The table below lists the density of states near the Fermi level and work function of 9 films that contain carbon, all calculated with rev-vdW-DF2 in VASP 6.6.1. The crystal structures had been relaxed with PBEsol before these calculations.

```
crystal        crystal structure                    film  DOS within 0.2 eV of the Fermi level (states/eV per atom)  work function (eV)
Ti4CO(110)                     –  7 Å, Ti at the surface                                                       1.24               3.540
HfTa2C3(001)              I4/mmm                  20.2 Å                                                       0.33               3.830
CeNi2B2C(100)             I4/mmm                   5.4 Å                                                       1.29               4.095
TaC(110)             zinc blende                  10.2 Å                                                       0.42               4.332
HfTiC2(110)               P4/mmm                   8.9 Å                                                       0.17               4.338
HfC(001)               rock salt                  11.5 Å                                                       0.15               4.439
HfTaC2(10-10)               R-3m                   5.5 Å                                                       0.57               4.439
LuNi2B2C(100)             I4/mmm                   6.9 Å                                                       0.50               4.528
CuRuBC(010)                 Amm2                   3.5 Å                                                       0.80               5.005
```

No clear tendency linked the density of states near the Fermi level to the work function among these crystals. Mean work function: 4.543 eV for the 3 crystals that contain boron, 4.153 eV for the others.